The table below lists the density and volume per atom of 13 crystals that contain zinc, calculated with PET-OMAD-S in UPET. The mean atomic mass follows from the formula alone and was not calculated.

```
crystal        structure  density (g/cm³)  mean atomic mass (u)  volume per atom (Å³)
MgZn5Te2S4          P3m1            4.504                    61                 22.57
Mg2ZnCdHg2Te6       Pmm2            5.846                   116                 32.98
Zn2GeO4            I-42d            5.261                    38                 12.06
ZnF2            fluorite            5.515                    34                 10.38
ZnHg7Te5Se3          R3m            7.701                   147                 31.59
Mg3ZnO4             P3m1            3.532                    25                 11.89
Zn4TeS3            P-43m            4.739                    61                 21.26
Mg5ZnO6             P31m            3.290                    24                 11.90
Zn3CdHg4Te8           Cm            6.908                   133                 32.03
ZnSnSbP               Cc            5.348                    84                 26.15
LiMg2Zn          Heusler            2.852                    30                 17.60
Cs3ZnBr5          I4/mcm            4.226                    96                 37.70
ZnO             P4_2/mnm            5.472                    41                 12.35
```

Of the crystals listed, ZnHg7Te5Se3 has the highest density, at 7.701 g/cm³, while LiMg2Zn has the lowest, at 2.852 g/cm³. There is a general tendency for the density to be higher in crystals whose mean atomic mass is higher, with some departures.

One departure from the trend: Cs3ZnBr5 has a higher mean atomic mass than ZnF2 (96 u versus 34 u), while its density is lower (4.226 g/cm³ versus 5.515 g/cm³). For Cs3ZnBr5, the higher mean atomic mass is outweighed by a larger volume per atom, 37.70 Å³ as opposed to 10.38 Å³ for ZnF2. As density is mean atomic mass over volume per atom, this accounts for Cs3ZnBr5 being the less dense crystal. Of the crystals listed, 3 contain mercury. Their mean density is 6.818 g/cm³, while the others have a mean of 4.474 g/cm³.